We calculated the band gaps of 10 crystals of three elements with HSEsol, using VASP, and the results are collected in the table. For the structures themselves we relied on a previous relaxation with PBEsol. The column for mean atomic mass is determined by the formula alone, not by the calculations.

```
crystal	band gap (eV)	mean atomic mass (u)
HgSnS2 (P-4m2)	0.5	95.86
Pb2SeS (R-3m)	0.6	131.36
IrSbTe (Pca2_1)	1.1	147.19
CuAgO (P4_322)	1.6	62.47
AgBiO2 (R-3m)	1.8	87.21
Ti3SiO8 (C2/m)	2.9	24.97
AgReO4 (I4_1/a)	3.0	59.68
MgZn3S4 (Cm)	3.5	43.59
ScPO4 (I4_1/amd)	6.7	23.32
HfSiO4 (I4_1/amd)	7.2	45.10
```

- The band gap and the mean atomic mass tend to run against each other. Where the band gap is larger, the mean atomic mass is mostly lower.
- The tendency does not always hold. For IrSbTe the band gap is 1.1 eV, for HgSnS2 it is 0.5 eV. The mean atomic mass of IrSbTe is 147.19 u, which is higher than the 95.86 u of HgSnS2.
- The largest band gap in the table belongs to HfSiO4, at 7.2 eV, and the smallest to HgSnS2, at 0.5 eV.
- Grouping by whether they contain oxygen, we find a mean band gap of 3.9 eV for the 6 that do and 1.4 eV for those that do not.